A comparison of density of states near the Fermi level and Fermi velocity for crystals of two elements

This table gives calculated values of the density of states near the Fermi level and Fermi velocity for 8 crystals of two elements, with every calculation done in GPAW with local orbitals at the PBE level. The crystal structures used here had already been relaxed with r2SCAN before these calculations were carried out.

```
crystal    structure  DOS within 0.2 eV of the Fermi level (states/eV per atom)  mean Fermi velocity (×10⁵ m/s)
AlSb            Cmcm                                                      0.418                           7.253
GaSi        wurtzite                                                      0.404                           8.656
GaSi       rock salt                                                      0.418                          13.677
GaSi           I-4m2                                                      0.425                          11.602
AlSb       NiAs type                                                      0.363                           8.551
GaSi     zinc blende                                                      0.583                           7.646
GeC          WC type                                                      0.372                          10.253
AlSb           I-4m2                                                      0.384                          11.508
```

Knowing the Fermi velocity of a crystal in this table does not give a clear indication of its density of states near the Fermi level. Among the 4 crystals that contain silicon, the density of states near the Fermi level averages 0.458 states/eV per atom, whereas the other crystals average 0.384 states/eV per atom.